This section reports the lattice parameter a, formation energy, effective electron mass and density of 10 crystals of space group R3. The values were computed at the PBE+D3(BJ) level using CP2K 2026.2.

```
crystal        a (Å)  formation energy (eV/atom)  electron mass (mₑ)  density (g/cm³)
CdGeCl6         6.37                       -1.02               0.944             3.28
AlGa2InO6       5.11                       -2.06               0.240             6.08
MgCdSn2O6       5.47                       -1.71               0.205             6.22
LuAl2GaO6       5.10                       -2.82               0.363             6.50
AlGaIn2S6       6.33                       -0.83               0.104             4.35
MgZnSn2O6       5.36                       -1.72               0.217             5.97
Sn3Se5S         6.66                       -0.37               0.262             5.72
Al2GaInO6       5.06                       -2.36               0.303             5.63
Sn3SeS5         6.46                       -0.47               0.333             4.76
MgZnCd2Sn4O12   5.48                       -1.53               0.179             6.48
```

The lattice parameter a ranges from 5.06 Å for Al2GaInO6 to 6.66 Å for Sn3Se5S. The table shows a tendency for the lattice parameter a to grow as the formation energy grows. The tendency does not hold for AlGaIn2S6 and CdGeCl6. Of the two, AlGaIn2S6 has the higher formation energy, at -0.83 eV/atom compared with -1.02 eV/atom. Its lattice parameter a, however, is smaller: 6.33 Å compared with 6.37 Å. Among the 6 entries that contain oxygen, the mean lattice parameter a is 5.26 Å. Among the other entries, it is 6.46 Å.